## Table of longitudinal speed of sound, shear modulus, transverse speed of sound and c-axis product of resistivity and mean free path: crystals of space group P-3m1

Below are calculated values of the longitudinal speed of sound, shear modulus, transverse speed of sound and c-axis product of resistivity and mean free path for 13 crystals of space group P-3m1. The method throughout was PBEsol, run in the unnamed code.

| crystal | longitudinal speed of sound (km/s) | shear modulus (GPa) | transverse speed of sound (km/s) | c-axis product of resistivity and mean free path (×10⁻¹⁶ Ω m²) |
|---|---|---|---|---|
| Nb2VC3 | 9.0 | 208.9 | 5.33 | 8.761 |
| HfTi2C3 | 7.9 | 184.1 | 4.79 | 21.696 |
| HfTi2CN2 | 7.8 | 187.1 | 4.70 | 12.201 |
| TaNbC2 | 7.0 | 168.6 | 3.97 | 8.137 |
| Zr2WN3 | 6.9 | 132.3 | 3.60 | 8.358 |
| HfNbC2 | 6.8 | 154.5 | 3.93 | 17.133 |
| Zr2PC | 6.6 | 69.2 | 3.36 | 15.702 |
| AlGa2Co2 | 6.0 | 76.8 | 3.28 | 9.642 |
| Nb2Mo | 5.5 | 56.6 | 2.46 | 5.691 |
| AlCu2Pt | 4.9 | 69.4 | 2.52 | 17.780 |
| AlCu2Ag | 4.9 | 44.7 | 2.37 | 11.352 |
| LaCd2Ge2 | 3.7 | 21.8 | 1.76 | 14.439 |
| PdPtTe4 | 3.5 | 33.4 | 1.89 | 14.705 |

C-axis product of resistivity and mean free path runs from 5.691 ×10⁻¹⁶ Ω m² for Nb2Mo up to 21.696 ×10⁻¹⁶ Ω m² for HfTi2C3. In this table there is no clear relation between longitudinal speed of sound and c-axis product of resistivity and mean free path. Taking only the 3 crystals that contain hafnium gives a mean c-axis product of resistivity and mean free path of 17.010 ×10⁻¹⁶ Ω m². The rest of the table gives 11.457 ×10⁻¹⁶ Ω m².